# Calculated density of states near the Fermi level, maximum shift of a host atom and defect formation energy for point defects in crystals that contain nitrogen

For 9 point defects in crystals that contain nitrogen, we calculated the density of states near the Fermi level, maximum shift of a host atom and defect formation energy with PBEsol, using the unnamed plane-wave code. The results are given below.

```
crystal	crystal structure	defect	DOS within 0.4 eV of the Fermi level (states/eV per atom)	max. shift of a host atom (Å)	defect formation energy (eV)
Ta5NbN6	Pm	C interstitial, cell of 25 atoms	0.15	2.228	3.1
Sc3GeN2	P6_3/mmc	Sc vacancy (6-fold site), cell of 35 atoms	0.19	0.161	5.1
Sc5N4	R-3m	Sc vacancy (site 1 of 3), cell of 35 atoms	0.21	0.122	3.1
Zr2CN	P4/mmm	C-on-N antisite, cell of 32 atoms	0.22	0.012	2.0
Ta4N5	I4/m	N vacancy (5-fold site), cell of 35 atoms	0.24	0.125	0.6
Zr2Hf3N5	R-3m	Hf vacancy (site 1 of 2), cell of 39 atoms	0.28	0.103	3.3
Hf2AlN	P6_3/mmc	N-on-Al antisite, cell of 32 atoms	0.38	0.213	1.3
WMoN2	Pmc2_1	N vacancy (next to 4 Mo and 2 W), cell of 31 atoms	0.43	0.062	2.0
AlTlNi6N2	P4/mmm	B interstitial, cell of 41 atoms	0.48	1.328	1.2
```

Ordering the crystals by maximum shift of a host atom does not produce a recognizable trend in the density of states near the Fermi level. The maximum shift of a host atom spans from 0.012 Å for the C-on-N antisite in Zr2CN to 2.228 Å for the C interstitial in Ta5NbN6. The defects are neutral, and their energies refer to atoms exchanged with the pure elements.